### Calculated volume per atom and density of crystals of space group I-4m2

Here we look at 16 crystals of space group I-4m2. Their volume per atom and density were calculated in UPET with PET-MAD-S 1.6, and the table below shows the results. The mean atomic mass is included for comparison. It follows from the formula rather than from any calculation.

| crystal | mean atomic mass (u) | volume per atom (Å³) | density (g/cm³) |
|---|---|---|---|
| YSc2AlN4 | 32.73 | 11.620 | 4.7 |
| ZrTiO4 | 33.85 | 12.851 | 4.4 |
| AlIn2N3 | 49.77 | 13.656 | 6.1 |
| GaIn2N3 | 56.90 | 14.079 | 6.7 |
| LaGa3Pd | 90.90 | 19.438 | 7.8 |
| SrZnAu5 | 162.55 | 19.756 | 13.7 |
| ZnSn | 92.04 | 22.024 | 6.9 |
| ZrTiS4 | 44.56 | 22.092 | 3.3 |
| Na2AlIn | 46.95 | 22.544 | 3.5 |
| Zn5TeSe4 | 77.04 | 23.829 | 5.4 |
| AlGa5In2As8 | 75.29 | 24.193 | 5.2 |
| In2CuAsSe2 | 87.67 | 25.796 | 5.6 |
| InGeBiSe4 | 101.76 | 26.558 | 6.4 |
| In3As2P | 87.55 | 27.491 | 5.3 |
| Cd5TeSe2S2 | 91.17 | 28.555 | 5.3 |
| In3SbP2 | 88.03 | 28.561 | 5.1 |

The density is highest for SrZnAu5, at 13.7 g/cm³, and lowest for ZrTiS4, at 3.3 g/cm³. Crystals with a higher density tend to have a higher mean atomic mass as well. Not every pair follows the trend. Compare AlIn2N3 and In3SbP2: the density is 6.1 g/cm³ for AlIn2N3 and 5.1 g/cm³ for In3SbP2, while the mean atomic mass is 49.77 u and 88.03 u, so here the mean atomic mass is lower for the crystal whose density is higher. Why is In3SbP2 less dense than AlIn2N3 despite its heavier atoms? Its atoms each take up 28.561 Å³, whereas those of AlIn2N3 need only 13.656 Å³, and since density equals mean atomic mass over volume per atom, that is what decides the comparison. A further exception is GaIn2N3. Its density of 6.7 g/cm³ is higher than that of Cd5TeSe2S2, which has 5.3 g/cm³, but its mean atomic mass is lower, at 56.90 u compared with 91.17 u. The lower density of Cd5TeSe2S2 comes from how much room its atoms occupy, not from their mass: they are in fact heavier than those of GaIn2N3, but the volume per atom of 28.555 Å³ exceeds the 14.079 Å³ of GaIn2N3 by enough to reverse the order.